The table lists band gap and mean nearest-neighbour distance for 12 crystals that contain rubidium, calculated at the PBE level with GPAW 26.7.0. Values of mean atomic mass come from the chemical formula rather than from the calculations.

| crystal | structure | band gap (eV) | mean nearest-neighbour distance (Å) | mean atomic mass (u) |
|---|---|---|---|---|
| Rb3Bi | P6_3/mmc | 0.0 | 3.801 | 116.35 |
| CsRbSn2I6 | P4/mmm | 0.5 | 3.400 | 121.72 |
| RbCl | P6_3/mmc | 4.5 | 3.266 | 60.46 |
| RbSb2 | C2/m | 0.3 | 3.196 | 109.66 |
| CsRbCdSnI6 | Pm | 0.9 | 3.194 | 121.09 |
| Rb2InAuI6 | P4/mmm | 0.0 | 3.173 | 124.41 |
| RbSbP2 | Fd-3m | 0.0 | 3.056 | 67.29 |
| Rb4Au7Sn2 | R-3m | 0.0 | 2.975 | 150.62 |
| Rb2SeBr6 | Fm-3m | 1.8 | 2.881 | 81.04 |
| RbBiO2 | R-3m | 0.8 | 2.581 | 81.61 |
| CsRbScInF6 | F-43m | 4.0 | 2.359 | 49.21 |
| RbK3SeO4 | R3m | 1.7 | 2.187 | 38.41 |

As a rule, though not strictly, the mean atomic mass falls as the band gap rises in this table. Compare CsRbCdSnI6 with RbSbP2: the band gap is 0.9 eV against 0.0 eV, while the mean atomic mass is 121.09 u against 67.29 u, so the mean atomic mass of CsRbCdSnI6 is higher despite its larger band gap.